### Calculated minimum direct gap, electron affinity and ionisation energy for films that contain iodine

For 14 films that contain iodine we calculated minimum direct gap, electron affinity and ionisation energy with r2SCAN, using VASP 6.6.1, and collected the results in the table. Before these calculations, the structures were relaxed with PBEsol.

| crystal | crystal structure | film | minimum direct gap (eV) | electron affinity (eV) | ionisation energy (eV) |
|---|---|---|---|---|---|
| Cs2SnI6(111) | Fm-3m | 6.7 Å | 0.89 | 5.054 | 5.9 |
| Cs2TeI6(111) | Fm-3m | 20.1 Å | 1.59 | 4.309 | 5.9 |
| Ca2IN(11-20) | R-3m | 7.5 Å | 1.72 | 1.771 | 3.5 |
| InI(001) | – | 12 Å, In at the surface | 1.74 | 3.522 | 5.3 |
| In3Tl2I5(001) | – | 12 Å, Tl at the surface | 1.86 | 3.283 | 5.1 |
| CuI(110) | zinc blende | 18.9 Å | 1.93 | 2.869 | 4.8 |
| Cd2PI(11-20) | R3m | 6.5 Å | 1.95 | 3.601 | 5.5 |
| MgZnPI(11-20) | P3m1 | 8.5 Å | 2.14 | 3.729 | 5.8 |
| Tl3IBr2(11-20) | P-6m2 | 6.8 Å | 2.58 | 2.879 | 5.4 |
| CsPbI3(010) | Pnma | 9.5 Å | 3.10 | 2.783 | 5.9 |
| CsTlICl(110) | P4mm | 17.1 Å | 3.11 | 1.933 | 5.0 |
| KNaI2(11-20) | R-3m | 4.7 Å | 4.39 | 1.521 | 5.9 |
| BaIF(100) | P4/nmm | 9.2 Å | 4.46 | 0.982 | 5.4 |
| CsI(001) | rock salt | 3.8 Å | 4.61 | 0.956 | 5.6 |

CsI(001) tops the table in minimum direct gap with 4.61 eV, while Cs2SnI6(111) comes last with 0.89 eV. In most pairs, the crystal with the larger minimum direct gap has the smaller electron affinity. An exception appears with MgZnPI(11-20) (minimum direct gap 2.14 eV, electron affinity 3.729 eV) and Ca2IN(11-20) (minimum direct gap 1.72 eV, electron affinity 1.771 eV): the crystal with the larger minimum direct gap, MgZnPI(11-20), has the larger electron affinity. The minimum direct gap hardly differs between Ca2IN(11-20) and InI(001), at 1.72 eV and 1.74 eV, while the electron affinity is 1.771 eV for Ca2IN(11-20) and 3.522 eV for InI(001).